The table lists the volume per atom, elastic constant C44 and longitudinal speed of sound of 15 crystals with the cubic Laves structure. All values were calculated with PBE in VASP 6.6.1.

```
crystal  volume per atom (Å³)  C44 (GPa)  longitudinal speed of sound (km/s)
SrAl2                  23.757      39.07                                5.45
CaNi2                  15.564      48.69                                5.14
NbZn2                  15.155      81.95                                5.60
CaPt2                  19.108      69.45                                4.13
CaIr2                  18.162      76.06                                4.40
CaPd2                  19.324      45.68                                4.45
V2W                    14.214      92.54                                5.72
HfZn2                  16.524      58.22                                4.25
YAl2                   20.338      54.04                                6.41
ScAl2                  18.199      65.09                                7.74
MgW2                   18.293      79.37                                4.60
HfAl2                  17.360      88.04                                5.73
NaPt2                  18.118      81.76                                4.12
LiPt2                  17.108      93.29                                4.25
LaAl2                  22.511      42.91                                5.23
```

The volume per atom and the elastic constant C44 tend to move in opposite directions. There may be exceptions. An exception is MgW2. Its volume per atom of 18.293 Å³ is larger than the 15.564 Å³ of CaNi2. Its elastic constant C44 of 79.37 GPa is higher than the 48.69 GPa of CaNi2. The volume per atom ranges from 14.214 Å³ for V2W to 23.757 Å³ for SrAl2.